**Calculated mean nearest-neighbour distance and minimum direct gap of crystals of two elements**

The following table holds calculated values. It gives the mean nearest-neighbour distance and minimum direct gap for 11 crystals of two elements. The calculations used PBE in Quantum ESPRESSO 7.5. Unlike the other columns, the mean atomic mass does not come from the calculations. It is read off the formula.

| crystal | mean nearest-neighbour distance (Å) | mean atomic mass (u) | minimum direct gap (eV) |
|---|---|---|---|
| HfSe2 (I-42d) | 2.5297 | 112.1 | 2.27 |
| HfS2 (I4_1/amd) | 2.5287 | 80.9 | 1.22 |
| HfS2 (P4_2/nmc) | 2.5386 | 80.9 | 0.81 |
| BaO (NiAs type) | 2.7687 | 76.7 | 2.55 |
| ZnSe (zinc blende) | 2.4841 | 72.2 | 1.14 |
| La2O3 (P6/mmm) | 2.4682 | 65.2 | 2.06 |
| LuF3 (ReO3 type) | 2.1110 | 58.0 | 7.73 |
| LaF3 (P6_3/m) | 2.4340 | 49.0 | 6.63 |
| Na3Sb (Fm-3m) | 3.2618 | 47.7 | 0.40 |
| SiO2 (C2/c) | 1.6214 | 20.0 | 5.62 |
| LiH (P6_3/mmc) | 1.8797 | 4.0 | 3.08 |

- Crystals with a larger mean nearest-neighbour distance mostly have a smaller minimum direct gap.
- Compare BaO with ZnSe. The mean nearest-neighbour distance is larger for BaO (2.7687 Å against 2.4841 Å). The minimum direct gap is larger for BaO (2.55 eV against 1.14 eV). This runs against the tendency.
- The comparison of LuF3 with SiO2 also runs against the tendency. The mean nearest-neighbour distance is 2.1110 Å for LuF3 and 1.6214 Å for SiO2, so it is larger for LuF3. The minimum direct gap is 7.73 eV for LuF3 and 5.62 eV for SiO2, so it is larger for LuF3.
- La2O3 has a mean nearest-neighbour distance of 2.4682 Å, close to the 2.4340 Å of LaF3. Its minimum direct gap of 2.06 eV is clearly apart from the 6.63 eV of LaF3.